## Calculated density of states near the Fermi level, surface energy and maximum atomic spin moment for films that contain platinum

Each row is one of 10 films that contain platinum. The columns give the density of states near the Fermi level, surface energy and maximum atomic spin moment. These are calculated values (PBEsol, Quantum ESPRESSO).

| crystal | crystal structure | film | DOS within 0.2 eV of the Fermi level (states/eV per atom) | surface energy (J/m²) | max. spin moment of an atom (μB) |
|---|---|---|---|---|---|
| CrPtSb2(10-10) | P-3m1 | 3.6 Å | 0.63 | 0.828 | 3.5 |
| FeNiPt2(110) | Pmmm | 4.3 Å | 1.16 | 2.035 | 3.2 |
| FeNi2Pt(110) | Pmmm | 6.3 Å | 0.99 | 2.075 | 3.0 |
| FeNiPt(11-20) | P3m1 | 6.6 Å | 0.97 | 2.358 | 3.0 |
| FePt(11-20) | R-3m | 4.0 Å | 1.26 | 2.354 | 3.0 |
| CoNiPdPt(110) | P4mm | 3.8 Å | 1.57 | 2.328 | 2.1 |
| CoNiPt2(110) | Pmmm | 6.4 Å | 1.28 | 2.081 | 2.1 |
| CoCuPt(11-20) | P3m1 | 5.3 Å | 1.05 | 2.204 | 2.0 |
| NiPt2(0001) | CdI2 type | 19.4 Å | 1.50 | 1.424 | 1.0 |
| NiPt(11-20) | WC type | 9.4 Å | 1.59 | 2.278 | 0.9 |

- CrPtSb2(10-10) has the lowest density of states near the Fermi level of all entries. NiPt(11-20) has the highest density of states near the Fermi level.
- As a rule, a larger maximum atomic spin moment comes with a lower density of states near the Fermi level. There may be exceptions.
- Take FeNiPt2(110) and FeNi2Pt(110). The maximum atomic spin moment of FeNiPt2(110) is larger (3.2 μB vs. 3.0 μB), but its density of states near the Fermi level is higher (1.16 states/eV per atom vs. 0.99 states/eV per atom). This goes against the trend.
- Compare FePt(11-20) with CoCuPt(11-20) as well. The maximum atomic spin moment is 3.0 μB for FePt(11-20) and 2.0 μB for CoCuPt(11-20). So FePt(11-20) has the larger maximum atomic spin moment. But the density of states near the Fermi level of FePt(11-20) (1.26 states/eV per atom) is higher than that of CoCuPt(11-20) (1.05 states/eV per atom). This is a further exception.
- The mean density of states near the Fermi level is 1.29 states/eV per atom for the 7 crystals that contain nickel. It is 0.98 states/eV per atom for the remaining crystals.